**Results for crystals that contain arsenic: estimated Vickers hardness and mean nearest-neighbour distance**

For 10 crystals that contain arsenic, the table lists estimated Vickers hardness and mean nearest-neighbour distance. These are calculated values, obtained with PET-OMAD-S in UPET 0.3.1.

| crystal | estimated Vickers hardness (GPa) | mean nearest-neighbour distance (Å) |
|---|---|---|
| Ga4In2Sb3AsP2 (P1) | 4.36 | 2.466 |
| Al3Ga2As5 (R3m) | 5.54 | 2.455 |
| In4SbAs2P (R3m) | 3.56 | 2.628 |
| Al3Ga3SbAs3P2 (Cm) | 5.75 | 2.417 |
| Ga2In2AsN3 (Cm) | 5.92 | 2.084 |
| Ga6As5N (P31m) | 6.13 | 2.241 |
| In8SbAs4P3 (R3m) | 3.94 | 2.596 |
| Al3AsP2 (P3m1) | 6.02 | 2.382 |
| Al2Ga4AsP2N3 (C2) | 9.28 | 2.067 |
| In3As2N (I-4m2) | 4.32 | 2.429 |

If you compare two crystals, the one with the higher estimated Vickers hardness usually has the smaller mean nearest-neighbour distance. Ga4In2Sb3AsP2 has a higher estimated Vickers hardness than In3As2N (4.36 GPa against 4.32 GPa), but its mean nearest-neighbour distance, 2.466 Å, is larger than that of In3As2N, 2.429 Å. Of all the crystals here, In4SbAs2P has the largest mean nearest-neighbour distance (2.628 Å) and Al2Ga4AsP2N3 the smallest (2.067 Å).